## Density of states near the Fermi level, mean nearest-neighbour distance, surface energy and work function of films that contain zirconium

The table lists density of states near the Fermi level, mean nearest-neighbour distance, surface energy and work function for 13 films that contain zirconium. All values are calculated with r2SCAN in the unnamed code.

| crystal | crystal structure | film | DOS within 0.2 eV of the Fermi level (states/eV per atom) | mean nearest-neighbour distance (Å) | surface energy (J/m²) | work function (eV) |
|---|---|---|---|---|---|---|
| ZrTi2N3(10-10) | P-3m1 | 8.0 Å | 0.45 | 2.0258 | 2.697 | 4.04 |
| Zr3TiN2(010) | Amm2 | 11.5 Å | 0.75 | 2.1720 | 2.321 | 3.35 |
| ZrTaC2(010) | C2/m | 4.8 Å | 0.38 | 2.1835 | 3.586 | 3.65 |
| ZrHfN(100) | Cmmm | 11.2 Å | 0.60 | 2.2167 | 2.259 | 3.58 |
| ZrB2(10-11) | P6/mmm | 8.6 Å | 0.23 | 2.0145 | 2.926 | 4.17 |
| ZrNbN2(11-20) | P-6m2 | 7.7 Å | 0.55 | 2.1222 | 2.512 | 3.90 |
| ZrHfSn(10-10) | P-62m | 20.0 Å | 0.68 | 2.9121 | 1.909 | 3.85 |
| ZrNb3C4(11-20) | R-3m | 4.8 Å | 0.49 | 2.1791 | 3.402 | 3.75 |
| Zr3Ti3SiGe2(10-10) | P-62m | 12.1 Å | 0.83 | 2.6560 | 2.252 | 3.51 |
| Zr2Rh(101) | I4/mcm | 4.2 Å | 1.14 | 2.5530 | 1.761 | 3.61 |
| Zr2Al(101) | I4/mcm | 16.9 Å | 1.03 | 2.8255 | 1.769 | 3.62 |
| Zr2TaGe2(100) | P4/mbm | 10.4 Å | 0.75 | 2.6787 | 2.461 | 3.79 |
| ZrN(001) | rock salt | 15.9 Å | 0.34 | 2.2591 | 1.585 | 2.12 |

The highest surface energy belongs to ZrTaC2(010) at 3.586 J/m², the lowest surface energy to ZrN(001) at 1.585 J/m². Crystals with a larger mean nearest-neighbour distance mostly have a lower surface energy. For ZrTaC2(010) the mean nearest-neighbour distance is larger than for ZrTi2N3(10-10) (2.1835 Å, 2.0258 Å), but the surface energy is higher (3.586 J/m², 2.697 J/m²). Zr3TiN2(010) and ZrNb3C4(11-20) have nearly the same mean nearest-neighbour distance (2.1720 Å, 2.1791 Å) but clearly different surface energy (2.321 J/m², 3.402 J/m²).